The volume per atom and band gap shown here were obtained from optB86b-vdW calculations in VASP for 9 crystals of four elements.

| crystal | volume per atom (Å³) | band gap (eV) |
|---|---|---|
| Ba3MgNb2O9 (P-3m1) | 13.7 | 2.85 |
| LaYV2O8 (I-4) | 12.6 | 2.75 |
| LiAgB2S4 (I-4) | 15.4 | 2.06 |
| LiAuH2S2 (Pm) | 16.1 | 0.74 |
| Al2In2As3P (R3m) | 25.2 | 0.53 |
| Ti4ZnSnN2 (P-6m2) | 13.6 | 0.00 |
| Hf2Ti3CN4 (I4mm) | 10.5 | 0.00 |
| MnNiPdPt (Pmmm) | 13.5 | 0.00 |
| GaIn2Sb2P (P3m1) | 30.2 | 0.00 |

Within this set of crystals, band gap and volume per atom showed no clear connection. Calculations like these said nothing about whether the crystals can all be made. Some of them have never been more than paper structures.